**Crystals of three elements: maximum zone-centre phonon frequency without LO shift, shear modulus and volume per atom**

For this table I ran MACE with MACE-MPA-0 on 9 crystals of three elements and took their maximum zone-centre phonon frequency without LO shift, shear modulus and volume per atom from the output.

```
crystal            max. phonon at Γ, no LO shift (cm⁻¹)  shear modulus (GPa)  volume per atom (Å³)
In2Pt8Te (P4/mmm)                                162.55                   43                 17.51
MnCrSe2 (Imm2)                                   191.02                   25                 19.42
ZrVSe4 (Pc)                                      198.03                   19                 21.66
AlCoCu (P3m1)                                    283.37                   56                 12.18
AlInS3 (C2/m)                                    352.09                   24                 21.49
Pt3Ir5Si4 (P3m1)                                 358.41                   63                 15.00
ZrTiSi2 (Pmn2_1)                                 367.16                   94                 16.21
Ta10SiGe5 (Fmm2)                                 401.04                  114                 16.40
CrCoO3 (R32)                                     557.23                   83                  9.72
```

I see a general trend: a higher maximum zone-centre phonon frequency without LO shift usually comes with a higher shear modulus. Compare ZrVSe4 with In2Pt8Te. The maximum zone-centre phonon frequency without LO shift of ZrVSe4 is 198.03 cm⁻¹, that of In2Pt8Te 162.55 cm⁻¹, but the shear modulus of ZrVSe4, 19 GPa, is lower than that of In2Pt8Te, 43 GPa. The shear modulus of AlInS3 is 24 GPa and that of Pt3Ir5Si4 is 63 GPa, even though their maximum zone-centre phonon frequencies without LO shift are nearly equal (352.09 cm⁻¹ and 358.41 cm⁻¹). The 3 crystals that contain silicon have a mean shear modulus of 90 GPa. For the others it is 42 GPa. I get the highest shear modulus for Ta10SiGe5 (114 GPa) and the lowest shear modulus for ZrVSe4 (19 GPa).